Films that contain selenium: calculated ionisation energy and minimum direct gap

The table below lists the ionisation energy and minimum direct gap of 9 films that contain selenium, all calculated with PBEsol in CP2K 2026.2. The geometries used here come from an earlier relaxation with PBE.

| crystal | crystal structure | film | ionisation energy (eV) | minimum direct gap (eV) |
|---|---|---|---|---|
| SnSe(001) | rock salt | 9.1 Å | 4.288 | 0.3 |
| Sc2GeTe3Se(010) | Imm2 | 8.8 Å | 4.477 | 0.7 |
| Cs2Se3(100) | Cmc2_1 | 12.2 Å | 4.386 | 0.8 |
| Cd6Te5Se(10-10) | P31m | 13.9 Å | 5.375 | 1.2 |
| LaCuSeO(100) | P4/nmm | 4.1 Å | 4.073 | 1.2 |
| NaBiSeS(100) | Pmn2_1 | 4.2 Å | 4.366 | 1.3 |
| Cd5Te4Se(010) | R3m | 6.9 Å | 5.356 | 1.4 |
| Na3PSe4(001) | P-42_1c | 11.2 Å | 5.457 | 1.4 |
| SrSnSe2(11-20) | R-3m | 8.8 Å | 4.112 | 1.5 |

In this table, the ionisation energy and the minimum direct gap show no clear relation to each other. Compare Cs2Se3(100) and NaBiSeS(100): the ionisation energy is 4.386 eV and 4.366 eV, nearly identical, whereas the minimum direct gap is 0.8 eV and 1.3 eV.